This entry holds the change in volume per atom and distance to the site's neighbours of 12 point defects in crystals that contain gallium, as calculated with PBE+D3(BJ) in the unnamed code.

```
crystal      crystal structure                                                               defect  change in volume (%)  mean distance to neighbours (Å)
GaIn3S4                   P3m1                                           Hg-doped, cell of 32 atoms                  -1.1                            2.622
Al2Ga2Se3S                P3m1                                           Cl-doped, cell of 48 atoms                  -0.2                            2.541
Ga2In2Se3S                P3m1   Ge-doped, +1% biaxial strain in the (0001) plane, cell of 32 atoms                   0.0                            2.602
GaSe                       R3m   Br-doped, +2% biaxial strain in the (0001) plane, cell of 28 atoms                   0.1                            2.695
Ga8Te2Se3S3               P3m1                                           Ge-doped, cell of 48 atoms                   0.2                            2.628
GaIn7TeSe7                P3m1                                           Sb-doped, cell of 64 atoms                   0.4                            2.783
Ga2Tl2TeSe3                R3m                                                             16.7% Sb                   0.4                            2.632
Ga2GeSe                    R3m                                           Cd-doped, cell of 64 atoms                   0.7                            2.593
GaIn3Se4                    Cm  Cd-doped, +1% biaxial strain in the (10-10) plane, cell of 32 atoms                   1.0                            2.681
AlGaIn2Se3S               P3m1                                           Ge-doped, cell of 32 atoms                   1.2                            2.589
Ga4TeSe2S                 P3m1                                           Sb-doped, cell of 32 atoms                   1.2                            2.604
Ga2In2TeSe3                R3m                                           Bi-doped, cell of 32 atoms                   1.4                            2.690
```

Distance to the site's neighbours and change in volume per atom do not appear to be connected in any clear way here. The distance to the site's neighbours hardly separates Br-doped GaSe (2.695 Å) from Bi-doped Ga2In2TeSe3 (2.690 Å), while the change in volume per atom does: 0.1 % compared with 1.4 %.